This table holds calculated maximum atomic spin moments for 11 crystals of three elements. The method is r2SCAN, and the program is VASP 6.6.1. The structures used here were relaxed with PBE+U in advance. Unlike the other columns, mean atomic mass is taken from the formula rather than calculated.

| crystal | structure | mean atomic mass (u) | max. spin moment of an atom (μB) |
|---|---|---|---|
| InNiF3 | cubic perovskite | 46 | 1.74 |
| Fe3SiO5 | Pmn2_1 | 31 | 3.62 |
| NiRhF5 | Cmcm | 37 | 1.77 |
| Mn4OF6 | Ccce | 32 | 4.60 |
| CrNiO3 | R-3 | 32 | 2.53 |
| Ti3MnO7 | P2_1/m | 28 | 4.54 |
| Ta2NiO6 | P4_2/mnm | 57 | 1.69 |
| CrPO4 | Cmcm | 24 | 2.87 |
| NaNi5O6 | C2/m | 34 | 1.58 |
| VCrO3 | R3c | 30 | 2.81 |
| V4GeO7 | P6_3 | 32 | 2.41 |

Maximum atomic spin moment ranges from 1.58 μB for NaNi5O6 to 4.60 μB for Mn4OF6. Crystals with a larger maximum atomic spin moment mostly have a lower mean atomic mass.

Against this tendency, the maximum atomic spin moment of Mn4OF6 exceeds that of CrPO4 (4.60 μB against 2.87 μB), while its mean atomic mass is higher: 32 u against 24 u. Mean maximum atomic spin moment: 1.86 μB for the 5 crystals that contain nickel, 3.48 μB for the rest.